We calculated the minimum direct gap, density and effective electron mass of 14 crystals of space group P3m1 with AM05, using VASP 6.6.1, and collected the results in the table below. Unlike the other columns, the mean atomic mass was derived from the formula rather than calculated.

```
crystal     minimum direct gap (eV)  mean atomic mass (u)  density (g/cm³)  electron mass (mₑ)
Sc2AlN3                        2.84                 26.49            3.383               1.533
Al4GaBN6                       3.59                 22.71            3.816               0.324
GaBPN                          0.48                 31.38            4.456               0.242
Si3Ge                          0.63                 39.22            3.139               0.278
ScAlInN3                       2.18                 38.13            5.921               0.523
ScAl4BN6                       2.36                 20.64            3.314               0.756
SiSnC2                         1.83                 42.70            5.400               0.413
Al2GaSb2As                     0.41                 73.69            4.522               0.104
HfSiC2                         1.35                 57.65            7.407               0.332
AlGa2N3                        2.39                 34.74            5.218               0.211
LiAgF2                         1.87                 38.20            4.947               0.790
Zn3Te2Se                       0.64                 88.39            5.574               0.094
AlBN2                          5.07                 16.45            3.331               0.492
Mg6TeSeS4                      1.27                 40.05            2.667               0.240
```

The minimum direct gap tended to fall as the mean atomic mass rose. The comparison of SiSnC2 with GaBPN ran counter to this: a mean atomic mass of 42.70 u against 31.38 u came with a minimum direct gap of 1.83 eV against 0.48 eV, so the minimum direct gap of SiSnC2 was larger. The minimum direct gap ranged from 0.41 eV for Al2GaSb2As to 5.07 eV for AlBN2.